## Films with (11-20) faces that contain fluorine compared by minimum direct gap, mean nearest-neighbour distance, surface energy and ionisation energy

Here we compare 8 films with (11-20) faces that contain fluorine. For each one the table gives the minimum direct gap, mean nearest-neighbour distance, surface energy and ionisation energy. The values come from r2SCAN calculations in VASP.

```
crystal        crystal structure    film  minimum direct gap (eV)  mean nearest-neighbour distance (Å)  surface energy (J/m²)  ionisation energy (eV)
KAsF6(11-20)                 R-3   7.4 Å                    6.503                                 1.87                  0.119                   10.13
PbClF(11-20)            P6_3/mmc   6.4 Å                    3.796                                 2.52                  0.406                    6.46
NaBiF4(11-20)               R-3m   4.0 Å                    5.075                                 2.20                  0.287                    7.04
LaSeF(11-20)            P6_3/mmc   8.4 Å                    2.475                                 2.57                  0.797                    5.21
RbAsF6(11-20)                R-3  11.4 Å                    6.444                                 1.89                  0.119                    9.91
CsSbF6(11-20)                R-3   3.8 Å                    6.543                                 2.04                  0.117                    9.81
LuF3(11-20)                P-3m1   5.8 Å                    6.529                                 2.15                  0.648                    7.81
CsAsF6(11-20)                R-3   7.4 Å                    6.722                                 1.91                  0.104                    9.75
```

The table shows a trend. The mean nearest-neighbour distance is usually smaller in crystals whose ionisation energy is higher. An exception is CsSbF6(11-20) against CsAsF6(11-20): CsSbF6(11-20) has the higher ionisation energy of the two (9.81 eV against 9.75 eV), yet its mean nearest-neighbour distance of 2.04 Å is larger than that of CsAsF6(11-20) (1.91 Å). The mean nearest-neighbour distance ranges from 1.87 Å for KAsF6(11-20) to 2.57 Å for LaSeF(11-20).